This entry records effective hole mass, effective electron mass and minimum direct gap for 8 crystals that contain gallium. None of the values are measured: each comes from a PBEsol calculation in VASP.

| crystal | hole mass (mₑ) | electron mass (mₑ) | minimum direct gap (eV) |
|---|---|---|---|
| Al2GaBP4 (Pmm2) | 0.30 | 0.42 | 0.703 |
| Ga5In2N7 (I-4m2) | 0.25 | 0.10 | 0.735 |
| Y4Sc2GaInN8 (Cm) | 0.56 | 0.31 | 0.838 |
| Ga3Sb2As5 (Imm2) | 0.26 | 0.16 | 0.861 |
| GaAlAs2 (Pm) | 0.18 | 0.08 | 0.878 |
| Al2GaSb3 (Imm2) | 0.13 | 0.15 | 0.895 |
| Ga7BP8 (Pm) | 0.28 | 0.26 | 0.921 |
| AlGaS3 (R-3c) | 0.35 | 0.34 | 1.400 |

By and large, the effective electron mass rises with the effective hole mass. Crystals whose effective hole mass is larger tend to have an effective electron mass that is larger. Compare Y4Sc2GaInN8 and Al2GaBP4. Although Y4Sc2GaInN8 has the larger effective hole mass (0.56 mₑ, with 0.30 mₑ for Al2GaBP4), its effective electron mass is smaller, at 0.31 mₑ against 0.42 mₑ. For effective electron mass, the extremes are Al2GaBP4 at 0.42 mₑ and GaAlAs2 at 0.08 mₑ, the former being the largest and the latter the smallest in the set.